**Computed values: ionisation energy and band gap of films that contain caesium**

This table holds calculated ionisation energy and band gap for 12 films that contain caesium. The method was PBE, run in GPAW 26.7.0. The geometries were not relaxed in these runs. They had been relaxed with PBEsol before.

| crystal | crystal structure | film | ionisation energy (eV) | band gap (eV) |
|---|---|---|---|---|
| CsBrF6(11-20) | R-3 | 8.0 Å | 8.3 | 3.9 |
| CsRbSnF6(11-20) | P3m1 | 12.4 Å | 8.0 | 5.2 |
| CsRbTiF6(11-20) | P3m1 | 12.1 Å | 7.8 | 4.6 |
| CsScF4(100) | I-4m2 | 4.1 Å | 7.8 | 6.1 |
| Cs2HfCl6(110) | Fm-3m | 10.9 Å | 7.1 | 4.1 |
| Cs2TiBr3Cl3(11-20) | R3m | 14.8 Å | 6.5 | 1.7 |
| Cs2TiBr2Cl4(110) | Imm2 | 18.0 Å | 6.1 | 1.7 |
| CsCNO(001) | Pnma | 11.2 Å | 5.7 | 4.4 |
| CsCl(110) | rock salt | 12.2 Å | 5.5 | 4.2 |
| CsI(110) | CsCl type | 19.1 Å | 4.9 | 3.5 |
| CsInTe3(010) | P2_1/c | 6.6 Å | 4.5 | 1.6 |
| Cs2PtC2(11-20) | P-3m1 | 11.2 Å | 2.0 | 0.8 |

- Crystals with a higher ionisation energy mostly have a larger band gap as well.
- Check CsBrF6(11-20) and CsCNO(001) for yourself. CsBrF6(11-20) has the higher ionisation energy (8.3 eV, against 5.7 eV for CsCNO(001)), yet its band gap (3.9 eV) is smaller than that of CsCNO(001) (4.4 eV).
- Split the table in two. The 4 crystals that contain fluorine average 5.0 eV in band gap. The others average 2.8 eV.
- CsScF4(100) has the largest band gap in the table, at 6.1 eV. Cs2PtC2(11-20) has the smallest, at 0.8 eV.